# Computed shear modulus and mean nearest-neighbour distance for crystals of space group Pm-3m

We calculated the shear modulus and mean nearest-neighbour distance of 18 crystals of space group Pm-3m with MACE-MPA-0 as implemented in MACE, and the table that follows reports the values obtained.

| crystal | shear modulus (GPa) | mean nearest-neighbour distance (Å) |
|---|---|---|
| HfTi3N4 | 149.3 | 2.1687 |
| Sc3InN4 | 141.6 | 2.2777 |
| Hf3NbO8 | 104.4 | 2.1888 |
| LaB6 | 104.3 | 1.8713 |
| Ti3AlC | 87.2 | 2.2485 |
| Sc4C3N | 77.1 | 2.3266 |
| Ti3AuC | 73.2 | 2.2494 |
| Sr3NiO4 | 61.7 | 2.5132 |
| Fe4P | 59.4 | 2.2127 |
| YB6 | 50.3 | 1.8357 |
| Yb4SO3 | 47.0 | 2.5088 |
| La4As3N | 45.3 | 3.0102 |
| LaSc3B | 35.6 | 2.6183 |
| La3AlN | 34.6 | 2.7391 |
| Yb4S3O | 34.2 | 2.7322 |
| Ba4Se3O | 24.9 | 3.2435 |
| Ba3PbO | 20.3 | 2.9961 |
| Te | 10.1 | 3.1951 |

Within the table, Ba4Se3O has the largest mean nearest-neighbour distance, at 3.2435 Å, while YB6 has the smallest, at 1.8357 Å. The mean nearest-neighbour distance and the shear modulus broadly move in opposite directions, so that crystals whose mean nearest-neighbour distance is larger usually have a lower shear modulus. One pair that departs from this trend is Sc3InN4 and YB6. Although the mean nearest-neighbour distance of Sc3InN4 is larger (2.2777 Å compared with 1.8357 Å), its shear modulus of 141.6 GPa is higher than the 50.3 GPa found for YB6. Sc3InN4 and Ti3AuC have nearly the same mean nearest-neighbour distance, 2.2777 Å and 2.2494 Å, but clearly different values of shear modulus, namely 141.6 GPa and 73.2 GPa.